In this example, VASP and LDA were used to calculate the electron affinity and minimum direct gap for 6 sheets that contain chlorine, and the results are collected in the table below.

```
crystal                       form  electron affinity (eV)  minimum direct gap (eV)
MgCl2                 single layer                    2.28                    6.046
ZnCl2                 single layer                    3.22                    4.642
ZnCd3Cl8              single layer                    3.87                    4.033
CdCl2      turned 180°, Cl over Cl                    4.26                    3.738
ZrHfN2Cl2             single layer                    4.69                    2.217
HgCl2                 single layer                    5.27                    2.415
```

- A quick scan shows that the minimum direct gap ranges from 2.217 eV for ZrHfN2Cl2 up to 6.046 eV for MgCl2.
- One trend stands out: when the minimum direct gap is larger, the electron affinity is in most cases smaller.
- Looking closely, HgCl2 and ZrHfN2Cl2 do not fit the pattern. The minimum direct gap is 2.415 eV for HgCl2 and 2.217 eV for ZrHfN2Cl2, while the electron affinity is 5.27 eV for HgCl2 and 4.69 eV for ZrHfN2Cl2, so the electron affinity of HgCl2 is larger.